# Calculated effective hole mass, lattice parameter a and lattice parameter b of crystals of space group Cmmm that contain fluorine

This exercise uses calculated data for 7 crystals of space group Cmmm that contain fluorine. The table gives effective hole mass, lattice parameter a and lattice parameter b, obtained with PBEsol in VASP 6.6.1.

```
crystal   hole mass (mₑ)  a (Å)  b (Å)
Li2YTe2F            0.45   7.92   9.17
Rb2YTe2F            0.51   8.75   9.05
Na2YTe2F            0.64   8.28   9.05
K2YTe2F             0.53   8.63   9.01
KAl2TlF8            1.44   7.18   7.18
KAl2AgF8            3.25   7.03   7.03
LiAlF4              3.20   6.18   6.72
```

The largest effective hole mass in the table belongs to KAl2AgF8, at 3.25 mₑ. The smallest belongs to Li2YTe2F, at 0.45 mₑ. Compare any two crystals in the table. In most cases, the one with the larger lattice parameter b has the smaller effective hole mass. An example against the trend is Na2YTe2F compared with K2YTe2F. With 9.05 Å against 9.01 Å, Na2YTe2F has the larger lattice parameter b. Its effective hole mass, however, is larger: 0.64 mₑ against 0.53 mₑ. Take Li2YTe2F 0.45 mₑ, Na2YTe2F 0.64 mₑ, K2YTe2F 0.53 mₑ, Rb2YTe2F 0.51 mₑ. From one member to the next, a single element is replaced by the one below it in its group. The effective hole mass rises at some steps and falls at others.